# Results for antimony-doped crystals: density of states near the Fermi level and distance to the site's neighbours

This table holds the calculated density of states near the Fermi level and distance to the site's neighbours of 9 antimony-doped crystals. The calculations were done in VASP 6.6.1 at the PBEsol level.

```
crystal,crystal structure,defect,DOS within 0.4 eV of the Fermi level (states/eV per atom),mean distance to neighbours (Å)
IrO2,P4_2/mnm,"Sb-doped, cell of 24 atoms",0.423,2.007
IrRuO4,Cmmm,"Sb-doped, cell of 24 atoms",0.490,2.009
TaSi2C3,P3m1,"Sb-doped, cell of 24 atoms",0.319,2.147
SnGeSiC,P3m1,"Sb-doped, cell of 36 atoms",0.145,2.269
Cu3AsSe4,I-42m,"Sb-doped, cell of 32 atoms",0.387,2.604
Si3Ge2Sn,P3m1,"Sb-doped, cell of 24 atoms",0.172,2.609
Ta5Si3,I4/mcm,"Sb-doped, cell of 32 atoms",0.387,2.698
Sc2FeSO3,P-6m2,"Sb-doped, cell of 28 atoms",0.312,2.817
Nb3Ga,Pm-3n,"Sb-doped, cell of 32 atoms",1.200,2.918
```

Of all crystals here, Sb-doped IrO2 comes out with the smallest distance to the site's neighbours, 2.007 Å. At the other end is Sb-doped Nb3Ga, with 2.918 Å. For these crystals, the distance to the site's neighbours and the density of states near the Fermi level appear to be unrelated.